The table lists the density of states near the Fermi level, maximum zone-centre phonon frequency without LO shift, elastic constant C11 and elastic constant C33 of 9 crystals of space group P-4m2. All values were calculated with PBE in VASP 6.6.1.

```
crystal  DOS within 0.2 eV of the Fermi level (states/eV per atom)  max. phonon at Γ, no LO shift (cm⁻¹)  C11 (GPa)  C33 (GPa)
NbGe2Sn                                                        0.8                                 262.0         63       75.1
GeSn3                                                          0.1                                 197.7         73       62.2
In2SbAs                                                        0.4                                 184.9         75       61.3
In2SbP                                                         0.4                                 264.7         82       68.3
Ga2SbAs                                                        0.4                                 223.7         99       83.6
Ge3Sn                                                          0.1                                 243.5         99       84.9
SiGe2Sn                                                        0.0                                 352.1        111       96.9
ZnCuO2                                                         0.6                                 484.9        179      161.1
NbSiC2                                                         0.7                                 676.2        323      300.4
```

There is a broad trend in the table. A higher elastic constant C33 tends to go with a higher elastic constant C11, though not in every case. Compare NbGe2Sn with In2SbAs. With 75.1 GPa against 61.3 GPa, NbGe2Sn has the higher elastic constant C33. Its elastic constant C11, however, is lower, at 63 GPa against 75 GPa. Among these crystals, NbSiC2 has the highest elastic constant C11 (323 GPa) and NbGe2Sn the lowest elastic constant C11 (63 GPa).